# Fluorine interstitials in crystals that contain arsenic, defect formation energy and maximum shift of a host atom

Table of defect formation energy and maximum shift of a host atom, calculated with SevenNet-l3i5 in SevenNet 0.13.0, covering 7 fluorine interstitials in crystals that contain arsenic.

| crystal | crystal structure | defect | defect formation energy (eV) | max. shift of a host atom (Å) |
|---|---|---|---|---|
| RbZn4As3 | P4/mmm | F interstitial, cell of 33 atoms | -2.4 | 0.77 |
| LiAsF6 | R-3 | F interstitial, cell of 33 atoms | 1.3 | 0.49 |
| AlGa5As6 | Cm | F interstitial, cell of 37 atoms | -2.5 | 0.36 |
| GaAl3As4 | Amm2 | F interstitial, cell of 33 atoms | -2.8 | 0.33 |
| Mg4PbAs2P2 | P4/mmm | F interstitial, cell of 37 atoms | -2.3 | 0.19 |
| Ga3Sb2As | Imm2 | F interstitial, cell of 31 atoms | -2.2 | 0.12 |
| GaAs | wurtzite | F interstitial, cell of 37 atoms | -2.2 | 0.10 |

- Range of defect formation energy: from -2.8 eV for the F interstitial in GaAl3As4 up to 1.3 eV for the F interstitial in LiAsF6.
- The defect formation energy does not follow the maximum shift of a host atom in any obvious way across these crystals.
- Split by whether they contain gallium: 4 crystals do, with a mean defect formation energy of -2.4 eV, and the rest average -1.1 eV.

Note on defects: neutral, and energies for atoms swapped with the pure elements.